Calculations with r2SCAN, performed in VASP 6.6.1, provide the volume per atom, density and minimum direct gap of the 18 crystals of three elements gathered in the following table. Note that the mean atomic mass is determined by the composition, not by the calculations.

| crystal | mean atomic mass (u) | volume per atom (Å³) | density (g/cm³) | minimum direct gap (eV) |
|---|---|---|---|---|
| VPO5 (C2/c) | 23.13 | 11.18 | 3.436 | 1.51 |
| Al5As4P (Imm2) | 46.56 | 22.36 | 3.457 | 1.77 |
| KSbS2 (R-3m) | 56.24 | 26.05 | 3.586 | 1.62 |
| Al7GaAs8 (P-4m2) | 53.62 | 22.85 | 3.896 | 1.79 |
| Ga6AsP5 (Cm) | 54.01 | 20.64 | 4.345 | 1.82 |
| NaNbO3 (R3m) | 32.78 | 12.43 | 4.380 | 3.86 |
| VGaO4 (C2/m) | 30.78 | 11.35 | 4.502 | 2.63 |
| Mg5Te3Se2 (C2/m) | 66.23 | 23.95 | 4.592 | 1.47 |
| Zn2SnF6 (P-62m) | 40.38 | 13.91 | 4.820 | 3.76 |
| Ga3In2As5 (Cm) | 81.34 | 24.94 | 5.417 | 0.42 |
| ZnCd7Se8 (P3m1) | 92.75 | 28.14 | 5.473 | 1.09 |
| CaIn2O4 (spinel) | 47.67 | 14.38 | 5.505 | 2.60 |
| La3ScO6 (Amm2) | 55.77 | 15.69 | 5.902 | 4.20 |
| Zn4HgTe5 (R3m) | 110.01 | 29.87 | 6.115 | 0.86 |
| SnPb3S4 (Cmmm) | 108.57 | 26.16 | 6.891 | 0.15 |
| MgCd2O3 (P-3m1) | 49.52 | 11.88 | 6.923 | 1.20 |
| CuBiS2 (R-3m) | 84.16 | 19.84 | 7.045 | 1.23 |
| RbBiO2 (R-3m) | 81.61 | 18.63 | 7.276 | 2.00 |

- A higher mean atomic mass generally goes along with a larger volume per atom in this set.
- Among the departures from this tendency is La3ScO6. Its mean atomic mass of 55.77 u exceeds the 46.56 u of Al5As4P, whereas its volume per atom (15.69 Å³) is smaller than the 22.36 Å³ found for Al5As4P.
- With mean atomic masses of 56.24 u and 55.77 u, KSbS2 and La3ScO6 are almost alike in this respect, but their volumes per atom, 26.05 Å³ and 15.69 Å³, are clearly apart.
- Among these crystals, Zn4HgTe5 has the largest volume per atom, at 29.87 Å³, while VPO5 has the smallest, at 11.18 Å³.
- The 7 crystals that contain oxygen have a mean volume per atom of 13.65 Å³, compared with 23.52 Å³ for the rest.